Table of transverse speed of sound, mean nearest-neighbour distance and elastic constant C44 for crystals of three elements

Below are the transverse speed of sound, mean nearest-neighbour distance and elastic constant C44 of 13 crystals of three elements. Every value was computed with MACE-MPA-0 using MACE 0.3.16.

| crystal | transverse speed of sound (km/s) | mean nearest-neighbour distance (Å) | C44 (GPa) |
|---|---|---|---|
| Ag3Au3Sn2 (P-6m2) | 0.984 | 2.985 | 15 |
| ErAlAu (half-Heusler) | 1.451 | 2.852 | 19 |
| MnPtAs (P4_2/mmc) | 1.596 | 2.624 | 24 |
| ZnNiBi2 (P-3m1) | 1.666 | 2.700 | 36 |
| Mg2TeS (R3m) | 2.279 | 2.576 | 13 |
| Ni3IrSi8 (R-3m) | 2.684 | 2.362 | 45 |
| Ti2AlCo (P4/mmm) | 2.851 | 2.678 | 90 |
| Ta3V3N4 (P4mm) | 3.113 | 2.078 | 90 |
| LaMg2Al3 (P6/mmm) | 3.316 | 2.910 | 37 |
| Sc6Al2O (Fm-3m) | 3.716 | 2.405 | 59 |
| LuTiN2 (P4/mmm) | 4.180 | 2.242 | 157 |
| TiAlN2 (P-4m2) | 4.463 | 1.924 | 83 |
| Sc3AlN4 (R-3m) | 5.941 | 2.189 | 139 |

- LuTiN2 has the highest elastic constant C44 in the table, at 157 GPa, while Mg2TeS has the lowest elastic constant C44, at 13 GPa.
- The elastic constant C44 and the transverse speed of sound go roughly together in this table, in that a higher elastic constant C44 usually comes with a higher transverse speed of sound.
- This does not hold for Ti2AlCo and Sc6Al2O. The elastic constant C44 of Ti2AlCo is higher (90 GPa against 59 GPa), but its transverse speed of sound of 2.851 km/s is lower than the 3.716 km/s of Sc6Al2O.
- The same happens with ErAlAu and Mg2TeS: ErAlAu has the higher elastic constant C44 (19 GPa vs 13 GPa), while its transverse speed of sound (1.451 km/s) is lower than that of Mg2TeS (2.279 km/s).